### Calculated volume per atom and density of states near the Fermi level of crystals that contain gold

Listed below are the volume per atom and density of states near the Fermi level of 8 crystals that contain gold, as obtained from calculations at the r2SCAN level with GPAW 26.7.0. The mean atomic mass given in the table is not a calculated quantity. It follows directly from the chemical formula.

| crystal | structure | volume per atom (Å³) | mean atomic mass (u) | DOS within 0.2 eV of the Fermi level (states/eV per atom) |
|---|---|---|---|---|
| AuHg2 | P4/mmm | 24.8 | 199.38 | 0.24 |
| Cu3Au | Cu3Au type | 13.2 | 96.90 | 0.28 |
| Cu2AuSn | P4/mmm | 15.8 | 110.69 | 0.29 |
| InCuAu2Sn | P3m1 | 20.0 | 138.20 | 0.30 |
| Ag2AuSn | P3m1 | 19.6 | 132.85 | 0.30 |
| CuAu3Sn2 | Immm | 19.4 | 148.65 | 0.31 |
| AuHg2Bi | F-43m | 24.1 | 201.78 | 0.52 |
| NbAu | P4/nmm | 17.9 | 144.94 | 0.61 |

The data suggest a general tendency: where the volume per atom is larger, the mean atomic mass is usually higher too. One departure from the trend concerns InCuAu2Sn and CuAu3Sn2. With 20.0 Å³ against 19.4 Å³, InCuAu2Sn has the larger volume per atom, but its mean atomic mass (138.20 u) is lower than that of CuAu3Sn2 (148.65 u). Another departure is seen for Ag2AuSn relative to NbAu, where a larger volume per atom of 19.6 Å³, against 17.9 Å³, is accompanied by a mean atomic mass that is lower (132.85 u as opposed to 144.94 u for NbAu). AuHg2 shows the largest volume per atom in the set, 24.8 Å³, while the smallest volume per atom, 13.2 Å³, is found for Cu3Au. Taking separately the 4 crystals that contain copper, one finds a mean volume per atom of 17.1 Å³ for them and of 21.6 Å³ for the rest.